The following table gives calculated values of ionisation energy, band gap and electron affinity for 19 films that contain oxygen. The calculations were carried out in GPAW at the PBE0@PBE level. All calculations start from crystal structures that had been relaxed beforehand with PBEsol.

```
crystal         crystal structure    film  ionisation energy (eV)  band gap (eV)  electron affinity (eV)
Ga2O3(100)                   C2/m  17.9 Å                    8.78            4.7                    4.04
RbSO2F(001)                P2_1/m  20.4 Å                    7.74            6.4                    1.30
Si2N2O(010)                Cmc2_1  11.0 Å                    7.92            5.4                    2.55
NaNbO3(11-20)                 R3c  11.0 Å                    8.05            5.1                    2.94
GeO2(0001)                 P3_121   9.5 Å                   10.01            6.2                    3.80
Y2Si3N4O3(100)            P-42_1m  11.4 Å                    5.77            3.6                    2.15
TaAgO3(11-20)                R-3c   8.2 Å                    7.37            4.3                    3.06
LiAlO2(11-20)                R-3m   9.8 Å                    7.49            5.9                    1.58
MgGeO3(10-11)                 R-3   8.2 Å                    7.63            4.8                    2.85
Ta2O5(010)                   Pmmn  19.5 Å                    7.20            3.5                    3.66
GeSnO4(100)               P-42_1m   9.2 Å                    9.77            4.0                    5.72
AlInO3(100)                  C2/m  12.6 Å                    8.22            4.8                    3.39
MgTa2O6(001)             P4_2/mnm  13.8 Å                    9.12            5.4                    3.72
ZrO2(001)                    Pnma  12.9 Å                    9.18            6.0                    3.23
MgZn3O4(010)                   Cm   6.5 Å                    7.79            4.3                    3.46
SnSiO4(110)                C222_1  15.3 Å                   10.06            5.1                    4.96
SiGeO4(001)                P2_1/c   9.4 Å                    8.98            5.1                    3.84
GaPO4(100)                    I-4   9.9 Å                   10.27            5.9                    4.32
TaAlO4(010)                  Pbcn  11.3 Å                    8.72            6.0                    2.67
```

The calculated electron affinity reaches its largest value for GeSnO4(100), namely 5.72 eV, and its smallest for RbSO2F(001), namely 1.30 eV. As a rule, though not without exceptions, the crystals with a larger electron affinity are also those with a higher ionisation energy. An exception to the trend appears when Ta2O5(010) is compared with TaAlO4(010). The electron affinity of Ta2O5(010), 3.66 eV, is larger than that of TaAlO4(010), 2.67 eV, and still its ionisation energy is lower, 7.20 eV against 8.72 eV.